The following table holds results for 14 crystals that contain gallium, namely their minimum optical phonon frequency and mean nearest-neighbour distance. These were computed with SevenNet-l3i5 in SevenNet. The mean atomic mass follows from the formula of each crystal, so it is known before any calculation is run.

```
crystal            structure  min. optical phonon at Γ (cm⁻¹)  mean atomic mass (u)  mean nearest-neighbour distance (Å)
Na8NbGaO8               C2/m                           −116.0                    26                               2.0897
GaCoO3      cubic perovskite                           −321.0                    35                               1.9981
SrTiGa2O6                R32                           −326.5                    37                               1.9405
AlGa2AsN4              P-42m                            125.1                    37                               1.9521
SrLiGaP2               I-4m2                             50.0                    45                               2.6272
HfTiGaCuO6                R3                             54.6                    46                               1.9540
Sc2GaInS6                 Cm                             47.5                    47                               2.4143
Al2GaIn2P5               R3m                             45.3                    51                               2.4108
Y6GaInN8                C2/m                             44.0                    52                               2.3792
AlGa2As2P                 Cm                             87.0                    58                               2.4113
Al2GaAs3               I-4m2                             83.0                    58                               2.4868
LiGa2Pd              Heusler                            110.4                    63                               2.6834
Ga6As5P                 P3m1                             36.4                    69                               2.4570
AlGaIn2As4             P-42m                             53.2                    78                               2.5474
```

In this table, a larger mean nearest-neighbour distance mostly goes along with a higher mean atomic mass. One exception is SrLiGaP2 compared with AlGa2As2P: its mean nearest-neighbour distance is larger, 2.6272 Å against 2.4113 Å, but its mean atomic mass of 45 u is lower than the 58 u of AlGa2As2P.

A frequency below zero in the phonon table is the usual way of writing an imaginary frequency, and it signals that the structure is not stable in this form.